### Computed formation energy and volume per atom of selected crystals of space group P-6m2

This entry collects calculated values of the formation energy and volume per atom for 13 crystals of space group P-6m2. All calculations were carried out in VASP at the PBEsol level.

| crystal | formation energy (eV/atom) | volume per atom (Å³) |
|---|---|---|
| Mn3Fe3Pb2 | 0.3449 | 14.03 |
| TaVSi2 | 0.3173 | 19.24 |
| Cu3Sn | 0.2949 | 15.06 |
| SiSn | 0.1323 | 26.87 |
| Al7Cu | 0.0065 | 15.57 |
| Ni2BiSb | -0.1784 | 17.85 |
| Ru2SiO | -0.2645 | 11.70 |
| BaPtPb | -0.5332 | 29.48 |
| ScAl2As3 | -0.5756 | 18.72 |
| Ce2BeAs2Te | -0.6085 | 30.69 |
| Ti2AlAs3 | -0.6158 | 17.38 |
| TaNb2P3 | -1.0669 | 15.55 |
| Li2ZrMoO4 | -2.2340 | 9.81 |

The formation energy ranges from -2.2340 eV/atom for Li2ZrMoO4 to 0.3449 eV/atom for Mn3Fe3Pb2. Comparing the volume per atom with the formation energy across the table reveals no evident trend.